Calculations with WC, performed in FLEUR, provide the density of states near the Fermi level and product of resistivity and mean free path of the 16 crystals of two elements shown below. The geometries come from an earlier relaxation with PBE.

| crystal | structure | DOS within 0.2 eV of the Fermi level (states/eV per atom) | resistivity × mean free path (×10⁻¹⁶ Ω m²) |
|---|---|---|---|
| IrRu | P4/mmm | 0.93 | 3.976 |
| NiMo | P4/mmm | 1.18 | 5.566 |
| AlRu | CsCl type | 0.81 | 5.622 |
| CuAu | P4/mmm | 0.30 | 8.660 |
| ScSe | rock salt | 0.64 | 9.599 |
| LuS | rock salt | 0.43 | 9.619 |
| YS | rock salt | 0.46 | 10.002 |
| TiH2 | fluorite | 0.58 | 10.911 |
| LaZn | CsCl type | 1.07 | 11.558 |
| AlCo | CsCl type | 0.43 | 17.379 |
| ZrOs | CsCl type | 0.20 | 17.878 |
| HfRu | CsCl type | 0.23 | 23.493 |
| ScAs | rock salt | 0.14 | 41.129 |
| ScSb | rock salt | 0.18 | 41.227 |
| YSb | rock salt | 0.15 | 55.864 |
| YP | rock salt | 0.11 | 61.449 |

Among these crystals, YP shows the largest product of resistivity and mean free path (61.449 ×10⁻¹⁶ Ω m²), while IrRu shows the smallest (3.976 ×10⁻¹⁶ Ω m²). In most cases, a crystal with a larger product of resistivity and mean free path than another has the lower density of states near the Fermi level of the two. Compared with CuAu, LaZn has a larger product of resistivity and mean free path (11.558 ×10⁻¹⁶ Ω m² versus 8.660 ×10⁻¹⁶ Ω m²) but a higher density of states near the Fermi level (1.07 states/eV per atom versus 0.30 states/eV per atom), contrary to the general pattern. Taken as a group, the 3 crystals that contain yttrium average 42.438 ×10⁻¹⁶ Ω m² in product of resistivity and mean free path. The others average 15.894 ×10⁻¹⁶ Ω m².